I ran MACE-MPA-0 calculations in MACE 0.3.16 for 18 crystals that contain lithium, and the table below gives the elastic constant C13 and shear modulus that came out of them.

```
crystal      structure  C13 (GPa)  shear modulus (GPa)
LiInAg6O4         R-3m      47.11                 3.19
BaLi4Se2I2      P4/mmm      13.78                10.45
Li4InAg2Bi         R3m      13.23                13.78
LiSbTe2           R-3m      16.23                17.08
LiPO2             R-3m      74.16                23.15
Li4Fe4BiAs3       P4mm      32.32                25.35
LiTiO3            P4mm      62.86                32.04
Li6BrClO2       P4/mmm      36.25                39.82
Li6CdO4       P4_2/nmc      38.89                42.02
LiGaO2        P4_12_12      62.42                42.76
LiNbO3             R3c      50.81                43.05
LiMgPt4            P-6      94.60                50.71
Li2ScTaRh4        R-3m      94.75                55.39
Li2NbOsO6          R-3      97.53                68.03
LiPt8           I4/mmm     186.21                70.00
Li2ZrWO6            R3      70.66                72.95
LiLaTi2O6       P4/mmm     133.22                87.00
Li2TaSbO6         P4/m      56.42                97.40
```

Of all the crystals in the table, Li2TaSbO6 has the highest shear modulus, at 97.40 GPa, while LiInAg6O4 has the lowest, at 3.19 GPa. The elastic constant C13 and the shear modulus broadly go together here, so that a higher elastic constant C13 usually comes with a higher shear modulus. An example that does not follow the pattern is LiPO2, whose elastic constant C13 of 74.16 GPa exceeds the 50.81 GPa of LiNbO3, while the shear modulus of LiPO2 (23.15 GPa) is lower than that of LiNbO3 (43.05 GPa).